We calculated the minimum optical phonon frequency and mean nearest-neighbour distance of 19 crystals of three elements with MACE-MPA-0. The runs were done in MACE 0.3.16. The table shows the results.

| crystal | min. optical phonon at Γ (cm⁻¹) | mean nearest-neighbour distance (Å) |
|---|---|---|
| MgSb2O6 (Cmmm) | 104.6 | 1.98 |
| TaNbSb2 (Imm2) | 99.7 | 2.81 |
| YNbO4 (Pmc2_1) | 84.0 | 2.07 |
| TiNbCu4 (F-43m) | 83.6 | 2.59 |
| Si4Ge7Sn (Cm) | 70.8 | 2.42 |
| Zn7SeS6 (Imm2) | 46.0 | 2.37 |
| LaScO3 (C2/c) | 45.8 | 2.16 |
| GeSnO3 (C2/c) | 42.8 | 1.85 |
| Na3LiBr4 (P-43m) | 40.8 | 2.70 |
| Ni2SiGe (P4/mmm) | 23.2 | 2.47 |
| InPd2Sb (Pmma) | 14.9 | 2.76 |
| CsIrS2 (R-3m) | −40.4 | 2.64 |
| YNbO4 (C2/m) | −42.3 | 1.99 |
| Ti2Co3Ag (R-3m) | −53.1 | 2.55 |
| ZrCuN2 (R-3m) | −88.4 | 2.22 |
| ZnCuO2 (P4/nmm) | −91.3 | 1.97 |
| FeBC (P-6m2) | −146.1 | 1.87 |
| ZnSnO2 (C2/m) | −197.5 | 2.13 |
| ZrGeO4 (P4/mmm) | −306.8 | 2.16 |

There is no clear link between the minimum optical phonon frequency and the mean nearest-neighbour distance here. Compare YNbO4 (Pmc2_1) (minimum optical phonon frequency 84.0 cm⁻¹) with TiNbCu4 (minimum optical phonon frequency 83.6 cm⁻¹). The minimum optical phonon frequency is nearly the same. The mean nearest-neighbour distance is not: 2.07 Å against 2.59 Å. The mean nearest-neighbour distance is largest for TaNbSb2 (2.81 Å) and smallest for GeSnO3 (1.85 Å). The table lists imaginary phonon frequencies as negative numbers. So a negative value shows that the structure is not stable in this form.